# A table of mean nearest-neighbour distance, minimum direct gap, ionisation energy and surface energy for films that contain selenium

The 9 films that contain selenium in the following table are characterised by their mean nearest-neighbour distance, minimum direct gap, ionisation energy and surface energy, each value being the result of a calculation with WC in SIESTA.

| crystal | crystal structure | film | mean nearest-neighbour distance (Å) | minimum direct gap (eV) | ionisation energy (eV) | surface energy (J/m²) |
|---|---|---|---|---|---|---|
| SnPbSeS(11-20) | R3m | 10.5 Å | 2.7239 | 0.74 | 4.3 | 0.502 |
| Mg2Zn2SeS3(11-20) | P3m1 | 3.9 Å | 2.3452 | 3.10 | 6.1 | 0.466 |
| GaCuSe2(110) | I-42d | 11.9 Å | 2.3995 | 0.99 | 5.2 | 0.456 |
| TlCuSe2(110) | I-42d | 8.3 Å | 2.4505 | 0.24 | 5.1 | 0.374 |
| ZnCu2GeSe2S2(110) | Pmn2_1 | 10.0 Å | 2.2878 | 1.07 | 5.1 | 0.339 |
| CdSe(10-10) | wurtzite | 7.5 Å | 2.5892 | 1.47 | 5.7 | 0.335 |
| ZnCdTeSe(11-20) | R3m | 4.4 Å | 2.5066 | 2.33 | 5.6 | 0.333 |
| Sn2Sb2Se5(010) | Cm | 11.8 Å | 2.7149 | 0.67 | 4.6 | 0.247 |
| Ga2Se3(10-11) | R-3c | 8.0 Å | 2.5008 | 0.95 | 5.8 | -0.008 |

- Of the crystals listed, Mg2Zn2SeS3(11-20) has the largest minimum direct gap, 3.10 eV, and TlCuSe2(110) the smallest, at 0.24 eV.
- Comparing the ionisation energy with the minimum direct gap, one finds that the two mostly rise together, a higher ionisation energy going with a larger minimum direct gap in most of the table.
- A departure from this tendency is seen for TlCuSe2(110) and SnPbSeS(11-20). Of the two, TlCuSe2(110) has the higher ionisation energy, 5.1 eV compared with 4.3 eV, whereas its minimum direct gap, 0.24 eV, is smaller than the 0.74 eV of SnPbSeS(11-20).
- The 3 crystals that contain zinc have a mean minimum direct gap of 2.17 eV, whereas the others average 0.84 eV.